The table lists 6 point defects in crystals that contain boron with their maximum atomic spin moment and gap between filled and empty levels. We calculate all values with LDA in Quantum ESPRESSO. Before these calculations we relax all structures with PBEsol.

| crystal | crystal structure | defect | max. spin moment of an atom (μB) | gap between filled and empty levels (eV) |
|---|---|---|---|---|
| Sr2BBrN2 | R-3m | Sr vacancy, cell of 23 atoms | 0.20 | 0.236 |
| Al2B3N5 | R3m | B vacancy (site 3 of 3), cell of 39 atoms | 0.20 | 0.000 |
| BN | Cmc2_1 | N vacancy, +1% biaxial strain in the (11-20) plane, cell of 31 atoms | 0.17 | 0.132 |
| Li3BS3 | Pnma | Ge-doped, cell of 28 atoms | 0.16 | 0.236 |
| AlBN2 | P3m1 | N vacancy (next to 1 B), −1% biaxial strain in the (0001) plane, cell of 35 atoms | 0.15 | 0.289 |
| KBe2BO3F2 | R32 | K vacancy, cell of 35 atoms | 0.08 | 0.000 |

In this table the gap between filled and empty levels and the maximum atomic spin moment show no clear relation.